**Crystals that contain indium: band gap and mean nearest-neighbour distance**

Using HSE06 in VASP, the band gap and mean nearest-neighbour distance were calculated for 17 crystals that contain indium, and the results are tabulated below. Mean atomic masses are given for reference and follow from the formulae.

| crystal | band gap (eV) | mean nearest-neighbour distance (Å) | mean atomic mass (u) |
|---|---|---|---|
| Al3InN4 (P3m1) | 2.67 | 1.907 | 31.5 |
| Al3Ga2InN6 (P3m1) | 2.61 | 1.918 | 34.9 |
| Al3InN4 (Pmm2) | 3.24 | 1.918 | 31.5 |
| TaInO4 (P2/c) | 5.30 | 1.962 | 60.0 |
| Sc2In2P3F3 (C2) | 1.21 | 2.261 | 46.9 |
| Al5InP6 (P3m1) | 2.09 | 2.383 | 36.3 |
| Al3InP4 (Pmm2) | 2.19 | 2.386 | 40.0 |
| Li2ScInS4 (P222_1) | 3.84 | 2.450 | 37.7 |
| Al3InAg4Se8 (C2) | 1.90 | 2.475 | 78.7 |
| In2SeS4 (I4/m) | 2.75 | 2.495 | 62.4 |
| InTlAg2S4 (I-4) | 0.99 | 2.510 | 82.9 |
| InCd2CuSe4 (I-42m) | 1.07 | 2.534 | 89.9 |
| In3As2P (I-4m2) | 0.70 | 2.604 | 87.5 |
| In2Ag2TeSe3 (C2) | 0.96 | 2.649 | 101.2 |
| Al5InSb6 (P3m1) | 1.20 | 2.687 | 81.7 |
| InAgTeSe (I2_12_12_1) | 0.98 | 2.687 | 107.3 |
| InAg3 (Cu3Au type) | 0.00 | 2.977 | 109.6 |

The mean nearest-neighbour distance and the mean atomic mass broadly move together: crystals with a larger mean nearest-neighbour distance generally have a higher mean atomic mass. Li2ScInS4 and TaInO4 run against this: Li2ScInS4 has the larger mean nearest-neighbour distance (2.450 Å against 1.962 Å), yet its mean atomic mass is lower, 37.7 u against 60.0 u. With mean nearest-neighbour distance values of 2.450 Å and 2.475 Å, Li2ScInS4 and Al3InAg4Se8 are nearly matched, while their mean atomic mass values of 37.7 u and 78.7 u are not. Such calculations cannot confirm that all of these crystals can be made. Some have so far existed only on paper.